## Calculated density of states near the Fermi level, elastic constant C11, elastic constant C12 and longitudinal speed of sound for crystals of three elements

Each row is one of 9 crystals of three elements, and the columns give the density of states near the Fermi level, elastic constant C11, elastic constant C12 and longitudinal speed of sound. The numbers are calculated, using r2SCAN as implemented in GPAW.

| crystal | structure | DOS within 0.2 eV of the Fermi level (states/eV per atom) | C11 (GPa) | C12 (GPa) | longitudinal speed of sound (km/s) |
|---|---|---|---|---|---|
| LiCrRu2 | Heusler | 0.771 | 328.2 | 172.8 | 6.143 |
| LiTaRu2 | Heusler | 0.769 | 305.7 | 147.9 | 5.054 |
| HfTiCl6 | Fm-3m | 0.623 | 111.5 | 9.2 | 5.193 |
| LiPd2Si | Heusler | 0.397 | 180.3 | 138.8 | 5.188 |
| HfTaB2 | P4/mmm | 0.300 | 383.1 | 183.4 | 5.708 |
| BaTiSe3 | cubic perovskite | 0.298 | 103.9 | 49.2 | 4.458 |
| Li2CuPb | F-43m | 0.256 | 68.2 | 41.1 | 3.516 |
| LiMgPd2 | Heusler | 0.173 | 124.7 | 76.2 | 4.535 |
| BaTiS3 | cubic perovskite | 0.169 | 137.5 | 54.7 | 5.801 |

The longitudinal speed of sound is highest for LiCrRu2 (6.143 km/s) and lowest for Li2CuPb (3.516 km/s). Roughly speaking, the crystals that have the higher longitudinal speed of sound are also the ones with the higher elastic constant C11, though there are exceptions. One pair that breaks the pattern is HfTiCl6 and LiTaRu2. The longitudinal speed of sound of HfTiCl6 is 5.193 km/s and that of LiTaRu2 is 5.054 km/s, yet the elastic constant C11 of HfTiCl6, 111.5 GPa, is lower than the 305.7 GPa of LiTaRu2. HfTaB2 and BaTiS3 have nearly the same longitudinal speed of sound, 5.708 km/s and 5.801 km/s, but their elastic constant C11 differs clearly: 383.1 GPa against 137.5 GPa.